# Computed Young's modulus and formation energy for crystals that contain tantalum

For 17 crystals that contain tantalum, the Young's modulus and formation energy were calculated with PET-MAD-S 1.6 in UPET. The values are collected in the following table.

| crystal | structure | Young's modulus (GPa) | formation energy (eV/atom) |
|---|---|---|---|
| Ta3Nb | Fm-3m | 77 | -0.002 |
| Ta3MoC4 | Pmmm | 350 | -0.531 |
| Ta5VC6 | C2/m | 369 | -0.706 |
| HfTaSi4 | P2_1/m | 227 | -0.437 |
| HfTi2TaN4 | Pmm2 | 457 | -1.758 |
| Ta3VC4 | Pm-3m | 382 | -0.681 |
| Ta2Nb2CN3 | Cm | 338 | -1.078 |
| Ta2NbCN2 | Amm2 | 406 | -1.019 |
| Ta3VB4 | Cm | 482 | -0.866 |
| ZrTa5C6 | C2/m | 367 | -0.787 |
| TiTaNb2 | Heusler | 56 | 0.023 |
| HfTa2NbN4 | Cmmm | 242 | -1.263 |
| TaVGe | P3m1 | 131 | 0.072 |
| SrTa2NbC6 | Cm | 142 | -0.036 |
| Ta2NbSi6 | C222 | 326 | -0.486 |
| TaNb5N6 | C2/m | 296 | -1.169 |
| Ta3W5 | Im-3m | 216 | -0.079 |

In general, a higher Young's modulus goes with a lower formation energy, although the trend is not strict. Ta3VC4 and HfTa2NbN4 run against this tendency. Ta3VC4 has the higher Young's modulus of the two (382 GPa and 242 GPa), while its formation energy is higher (-0.681 eV/atom and -1.263 eV/atom). Another counterexample is given by Ta5VC6 and TaNb5N6. With 369 GPa, the Young's modulus of Ta5VC6 is higher than the 296 GPa of TaNb5N6, whereas the formation energy of Ta5VC6, -0.706 eV/atom, is higher than that of TaNb5N6, -1.169 eV/atom. Of all entries, Ta3VB4 shows the highest Young's modulus and TiTaNb2 the lowest, with values of 482 GPa and 56 GPa.